Using SevenNet and SevenNet-l3i5, we calculated the Debye temperature and shear modulus for 17 crystals that contain tellurium, and the table shows the results.

```json
[
  {"crystal": "Mg5TeS4 (I4/m)", "elastic Debye temperature (K)": 419.69, "shear modulus (GPa)": 37.43},
  {"crystal": "Co2WTeO8 (P2)", "elastic Debye temperature (K)": 412.01, "shear modulus (GPa)": 52.16},
  {"crystal": "ZnHgTeSe (Pmm2)", "elastic Debye temperature (K)": 162.71, "shear modulus (GPa)": 14.96},
  {"crystal": "Zn4Te2SeS (Amm2)", "elastic Debye temperature (K)": 227.31, "shear modulus (GPa)": 20.49},
  {"crystal": "ZnHg4Te4Se (I-4)", "elastic Debye temperature (K)": 141.66, "shear modulus (GPa)": 13.40},
  {"crystal": "AlAgTe2 (R-3m)", "elastic Debye temperature (K)": 130.87, "shear modulus (GPa)": 8.27},
  {"crystal": "Cd4Te3Se (P-43m)", "elastic Debye temperature (K)": 154.41, "shear modulus (GPa)": 12.34},
  {"crystal": "Mg3CdNi2Te6 (Pm)", "elastic Debye temperature (K)": 166.52, "shear modulus (GPa)": 11.75},
  {"crystal": "MnCdTe2 (P4/mmm)", "elastic Debye temperature (K)": 204.99, "shear modulus (GPa)": 22.19},
  {"crystal": "Sn3Te2S (P-3m1)", "elastic Debye temperature (K)": 203.65, "shear modulus (GPa)": 21.60},
  {"crystal": "Cu2Pt2Te3S (I4/mmm)", "elastic Debye temperature (K)": 216.00, "shear modulus (GPa)": 29.53},
  {"crystal": "Zn4Te3Se (P3m1)", "elastic Debye temperature (K)": 208.19, "shear modulus (GPa)": 19.25},
  {"crystal": "SrZnTeO (Cmcm)", "elastic Debye temperature (K)": 237.94, "shear modulus (GPa)": 22.38},
  {"crystal": "Hg3TeSe2 (Imm2)", "elastic Debye temperature (K)": 131.93, "shear modulus (GPa)": 11.86},
  {"crystal": "Mg5TeSe2S2 (Imm2)", "elastic Debye temperature (K)": 273.22, "shear modulus (GPa)": 17.59},
  {"crystal": "Th4As3PTe4 (I-42m)", "elastic Debye temperature (K)": 182.03, "shear modulus (GPa)": 23.02},
  {"crystal": "ZnCuTe2 (P3m1)", "elastic Debye temperature (K)": 141.32, "shear modulus (GPa)": 9.29}
]
```

There is a clear tendency here for a higher shear modulus to come with a higher Debye temperature. Th4As3PTe4 and Mg5TeSe2S2 go against this trend. Th4As3PTe4 has the higher shear modulus (23.02 GPa against 17.59 GPa), yet its Debye temperature is lower, at 182.03 K against 273.22 K.

The same thing happens with ZnHg4Te4Se and Mg3CdNi2Te6. With 13.40 GPa, ZnHg4Te4Se has the higher shear modulus of the two (Mg3CdNi2Te6 has 11.75 GPa), and still its Debye temperature is lower, at 141.66 K against 166.52 K for Mg3CdNi2Te6. Co2WTeO8 has the highest shear modulus in the table, at 52.16 GPa, and AlAgTe2 the lowest, at 8.27 GPa.